I calculated the lattice parameter a and minimum optical phonon frequency of 7 crystals of space group Pm-3m that contain oxygen with PET-MAD-S 1.6, running UPET 0.3.1, and set out the values in the table below.

```
crystal,a (Å),min. optical phonon at Γ (cm⁻¹)
Ca3PbO,4.84,108.02
CaCd3O4,4.72,100.80
Sr3SnO,5.15,88.55
SrCd3O4,4.82,97.42
Ca3SiO,4.69,131.73
Ca3GeO,4.71,118.17
Ca3SnO,4.82,122.67
```

A larger lattice parameter a goes, in most cases, with a lower minimum optical phonon frequency. Consider Ca3PbO and SrCd3O4. The lattice parameter a is 4.84 Å for Ca3PbO and 4.82 Å for SrCd3O4, so Ca3PbO has the larger lattice parameter a. Its minimum optical phonon frequency, however, is higher: 108.02 cm⁻¹, as against 97.42 cm⁻¹.